**Calculated formation energy and mean nearest-neighbour distance of crystals that contain tellurium**

Listed here are 9 crystals that contain tellurium together with their formation energy and mean nearest-neighbour distance. The calculations used PET-OMat-S as implemented in UPET. The column of mean atomic mass is taken from the formulas alone.

| crystal | mean atomic mass (u) | formation energy (eV/atom) | mean nearest-neighbour distance (Å) |
|---|---|---|---|
| AuBiTe2 (P3m1) | 165.29 | -0.01 | 2.894 |
| FeNiTeSe (P3m1) | 80.28 | -0.05 | 2.578 |
| GeSb2Te2Se2 (I-4m2) | 104.18 | -0.07 | 2.897 |
| Pd2TeS3 (P2_1) | 72.77 | -0.15 | 2.439 |
| MnCdTe2 (R3m) | 105.64 | -0.28 | 2.771 |
| Ga7Te10 (R32) | 103.77 | -0.34 | 2.635 |
| Sn2Pb6Te3Se5 (Pm) | 141.14 | -0.47 | 3.052 |
| Mg2BeCd2HgTe6 (Pm) | 104.05 | -0.50 | 2.708 |
| Hf2Sn2TeSe4S3 (P1) | 94.51 | -0.65 | 2.484 |

On the whole, mean atomic mass follows mean nearest-neighbour distance: where the mean nearest-neighbour distance is larger, the mean atomic mass tends to be higher. The trend does not hold for FeNiTeSe and Hf2Sn2TeSe4S3. Although the mean nearest-neighbour distance of FeNiTeSe is larger (2.578 Å versus 2.484 Å), its mean atomic mass is lower (80.28 u versus 94.51 u). Similar mean nearest-neighbour distances (2.894 Å for AuBiTe2, 2.897 Å for GeSb2Te2Se2) do not bring similar mean atomic masses here: 165.29 u against 104.18 u.